For each of the 6 crystals of space group Pmma that contain iron below, the Poisson's ratio, lattice parameter a, Debye temperature and Young's modulus were calculated with EAM, using LAMMPS.

\begin{tabular}{lrrrr}
\hline
crystal & Poisson's ratio & a (Å) & elastic Debye temperature (K) & Young's modulus (GPa) \\
\hline
FeNi2Pt & 0.3658 & 5.1108 & 299.5 & 146.85 \\
FeNi2Au & 0.3727 & 5.3289 & 248.6 & 99.32 \\
ZrAlFe4 & 0.2978 & 4.8748 & 475.5 & 210.01 \\
FeCoNi2 & 0.3232 & 5.0170 & 406.6 & 169.68 \\
Fe4Co2NiPd & 0.3649 & 5.1427 & 324.5 & 117.41 \\
Fe2CoNi4Pd & 0.3342 & 5.0986 & 366.9 & 150.66 \\
\hline
\end{tabular}

Sorted by Young's modulus, the crystals fall in exactly the reverse order to that obtained when sorted by lattice parameter a. The largest lattice parameter a here belongs to FeNi2Au (5.3289 Å), and the smallest to ZrAlFe4 (4.8748 Å).